Calculations with LDA in GPAW 26.7.0 gave the lattice parameter a and formation energy of the 13 crystals of space group I-4 shown below.

```
crystal      a (Å)  formation energy (eV/atom)
BeSO4         4.42                       -2.17
AlPO4         4.96                       -2.88
WMoPb2O8      5.37                       -2.17
Ga2CdS4       5.43                       -0.77
BaMo2PbO8     5.44                       -2.49
MgBeSi2As4    5.52                       -0.21
LiAl2AgS4     5.52                       -1.12
Hg2GeSe4      5.63                       -0.25
Hg2SnSe4      5.72                       -0.27
AlCdCuHgSe4   5.79                       -0.50
AlCuHg2Se4    5.81                       -0.42
AgAuHgSiSe4   5.82                       -0.16
Li2GaInTe4    6.27                       -0.59
```

Crystals with a larger lattice parameter a tend to have a higher formation energy as well. Li2GaInTe4 and MgBeSi2As4 depart from this. Li2GaInTe4 has the larger lattice parameter a (6.27 Å against 5.52 Å), yet its formation energy is lower (-0.59 eV/atom against -0.21 eV/atom). AgAuHgSiSe4 shows the highest formation energy of the set, -0.16 eV/atom, and AlPO4 the lowest, -2.88 eV/atom. Dividing the table by whether the crystals contain oxygen gives 4 crystals with a mean formation energy of -2.43 eV/atom and a remainder with a mean of -0.48 eV/atom. With almost equal lattice parameters a, 5.37 Å for WMoPb2O8 and 5.43 Å for Ga2CdS4, the two crystals still differ markedly in formation energy: -2.17 eV/atom against -0.77 eV/atom.